## Table of net spin moment per atom and degree of spin polarisation near the Fermi level for crystals of two elements

The table lists the net spin moment per atom and degree of spin polarisation near the Fermi level of 11 crystals of two elements, calculated with LAK in VASP. The crystal structures were relaxed beforehand with PBEsol, a different method from the one used for these values. The mean atomic mass follows from the chemical formula alone and did not need any calculation.

| crystal | net moment per atom (μB) | degree of spin polarisation (%) | mean atomic mass (u) |
|---|---|---|---|
| HfCr (WC type) | 1.21 | 26.50 | 115 |
| CoPd (WC type) | 1.09 | 74.67 | 83 |
| FeNi (R-3m) | 1.76 | 66.83 | 57 |
| VO2 (P4_2/mnm) | 0.33 | 100.00 | 28 |
| MnCo3 (Pmmm) | 2.16 | 60.21 | 58 |
| Fe4N (Pm-3m) | 2.17 | 69.23 | 47 |
| MnGa (P4/mmm) | 1.42 | 14.58 | 62 |
| TiAu (Pmma) | 0.53 | 28.39 | 122 |
| MoO2 (rutile) | 0.67 | 100.00 | 43 |
| CoAg (NiAs type) | 0.88 | 43.34 | 83 |
| TiAu2 (I4/mmm) | 0.16 | 43.84 | 147 |

On the whole, the mean atomic mass is lower where the degree of spin polarisation near the Fermi level is higher. Against this tendency, TiAu2 has a higher degree of spin polarisation near the Fermi level than MnGa (43.84 % against 14.58 %) and still a higher mean atomic mass (147 u against 62 u). Compare CoPd and MnCo3 as well. The degree of spin polarisation near the Fermi level of CoPd (74.67 %) is higher than that of MnCo3 (60.21 %), while the mean atomic mass of CoPd is higher, with 83 u against 58 u. Although CoAg and TiAu2 match closely in degree of spin polarisation near the Fermi level, at 43.34 % and 43.84 %, their mean atomic mass is clearly different, 83 u against 147 u.